For 9 point defects in crystals that contain tin, we calculated the maximum gap near the Fermi level and maximum atomic spin moment with r2SCAN+rVV10, using the unnamed plane-wave code. The results are collected in the table that follows. Before these calculations, each structure was relaxed with another method, r2SCAN.

| crystal | crystal structure | defect | max. gap near the Fermi level (eV) | max. spin moment of an atom (μB) |
|---|---|---|---|---|
| MnSnO3 | R-3 | Sn-on-Mn antisite, cell of 40 atoms | 1.196 | 4.15 |
| Cu2ZnSnS4 | I-42m | Fe-doped, cell of 32 atoms | 0.221 | 3.59 |
| SrSnO3 | Imma | Fe-doped, cell of 30 atoms | 0.733 | 3.43 |
| CoCu2SnS4 | I-42m | Fe-doped, cell of 32 atoms | 0.240 | 3.20 |
| HfSn3O8 | C222 | Sn vacancy (site 2 of 2), cell of 35 atoms | 1.891 | 0.81 |
| SiGe2Sn3N8 | Pm | Sn vacancy (site 1 of 3), cell of 27 atoms | 0.609 | 0.67 |
| Ba4Zr3SnO12 | P4/mmm | Zr vacancy (site 1 of 2), cell of 39 atoms | 2.613 | 0.51 |
| Ge2SnO6 | C2/c | Bi-doped, cell of 36 atoms | 1.983 | 0.18 |
| MgCdSiSnO6 | R3 | Mg vacancy, cell of 69 atoms | 2.993 | 0.12 |

As a rule of thumb, the maximum atomic spin moment runs against the maximum gap near the Fermi level here. A crystal whose maximum gap near the Fermi level is larger mostly has a maximum atomic spin moment that is smaller. Compare the Sn-on-Mn antisite in MnSnO3 and Fe-doped CoCu2SnS4: the maximum gap near the Fermi level is larger for the Sn-on-Mn antisite in MnSnO3 (1.196 eV, against 0.240 eV), while the maximum atomic spin moment is larger (4.15 μB, against 3.20 μB). Of all the crystals in the table, the Sn-on-Mn antisite in MnSnO3 has the largest maximum atomic spin moment, at 4.15 μB, and the Mg vacancy in MgCdSiSnO6 has the smallest, at 0.12 μB.